# Computed minimum direct gap, density and formation energy of crystals of space group P4/nmm

Calculated here with PBE in CP2K: minimum direct gap, density and formation energy of 8 crystals of space group P4/nmm, one row per crystal. The mean atomic mass is not a calculated result but follows directly from the formula.

```
crystal  mean atomic mass (u)  minimum direct gap (eV)  density (g/cm³)  formation energy (eV/atom)
Bi2Te2O                137.83                      0.7              7.8                     -0.4653
NaMgSb                  56.35                      0.9              3.3                     -0.5015
SnIBr                  108.50                      1.6              4.8                     -0.6395
PbIBr                  138.00                      1.9              6.0                     -0.8269
SrIBr                   98.14                      3.3              4.1                     -1.9816
NaLaSO                  52.49                      3.0              4.3                     -2.2714
BaO                     76.66                      2.9              5.7                     -2.3689
TaVO5                   44.56                      1.8              5.5                     -2.6449
```

Of all entries, SrIBr comes out with the largest minimum direct gap (3.3 eV) and Bi2Te2O with the smallest minimum direct gap (0.7 eV). Sorting by minimum direct gap roughly reverses the order by formation energy, with a larger minimum direct gap usually meaning a lower formation energy. Not every pair follows the tendency. The minimum direct gap of SrIBr is larger than that of TaVO5 (3.3 eV versus 1.8 eV), while its formation energy of -1.9816 eV/atom is higher than the -2.6449 eV/atom of TaVO5.